**Longitudinal speed of sound and heat capacity at 300 K for a set of crystals of space group Fm-3m**

The following values of longitudinal speed of sound and heat capacity at 300 K were calculated for 9 crystals of space group Fm-3m with PBEsol, using VASP.

```
crystal	longitudinal speed of sound (km/s)	isobaric heat capacity at 300 K (J/(K·mol of atoms))
ZnPt6Sn	4.33	25.25
NbW3	5.28	23.87
VMo3	6.57	23.32
TaNbIr6	5.71	24.32
CrW3	5.41	23.87
Sc6InSnC2	6.83	22.00
Nb3W	4.96	24.51
Ta3Mo	4.52	24.90
Ba2ZnTeO6	5.52	21.16
```

Across the table, the longitudinal speed of sound generally falls as the heat capacity at 300 K rises. The tendency does not hold for VMo3 and Ba2ZnTeO6. The heat capacity at 300 K of VMo3 is higher, 23.32 J/(K·mol of atoms) against 21.16 J/(K·mol of atoms), but its longitudinal speed of sound, 6.57 km/s, is higher than that of Ba2ZnTeO6, 5.52 km/s. The longitudinal speed of sound ranges from 4.33 km/s for ZnPt6Sn to 6.83 km/s for Sc6InSnC2.